Crystals of four elements, calculated net spin moments per atom

The following net spin moments per atom of 18 crystals of four elements come from calculations I ran in VASP with PBEsol+SOC. All structures used here had first been relaxed with PBEsol. Unlike the other columns, the mean atomic mass is fixed by the formula.

```
crystal     structure  net moment per atom (μB)  mean atomic mass (u)
MnHgSeS          P3m1                     1.243                 91.64
GdBi2ClO4      P4/mmm                     0.870                 84.33
TaFePb2O6        I4/m                     0.499                 74.72
Mn3Ni7PdPt       Pmmm                     1.164                 73.10
MnCoRhGe        F-43m                     1.252                 72.35
SrMnNiAs2       I-4m2                     0.580                 70.22
MnAlNiRh         Pmmm                     1.096                 60.88
Zr2HfVS8         C222                     0.080                 55.70
Mn2AlCo4Ge     P4/mmm                     1.125                 55.65
La2MnCdO6         R-3                     0.300                 54.12
SrMnWO6          P312                     0.333                 46.93
GdYSc2O6       Pmn2_1                     0.695                 43.21
SrMnTeO6         P312                     0.333                 40.68
GdY3Sc4O12         Pm                     0.348                 39.79
SrMnSeO6         P312                     0.333                 35.28
SrMnSO6          P312                     0.333                 30.07
MgV2ZnO6         Amm2                     0.200                 28.76
Mn2FeP6C6       P-31m                     0.133                 28.24
```

As a rule, a larger net spin moment per atom goes with a higher mean atomic mass in this table, with some exceptions. The tendency does not hold for GdY3Sc4O12 and Zr2HfVS8. Although GdY3Sc4O12 has the larger net spin moment per atom, 0.348 μB compared with 0.080 μB, its mean atomic mass of 39.79 u is lower than the 55.70 u of Zr2HfVS8. MnCoRhGe has the largest net spin moment per atom in the table, at 1.252 μB, and Zr2HfVS8 the smallest, at 0.080 μB. Among the 10 entries that contain oxygen, the net spin moment per atom averages 0.424 μB. The remaining crystals average 0.834 μB.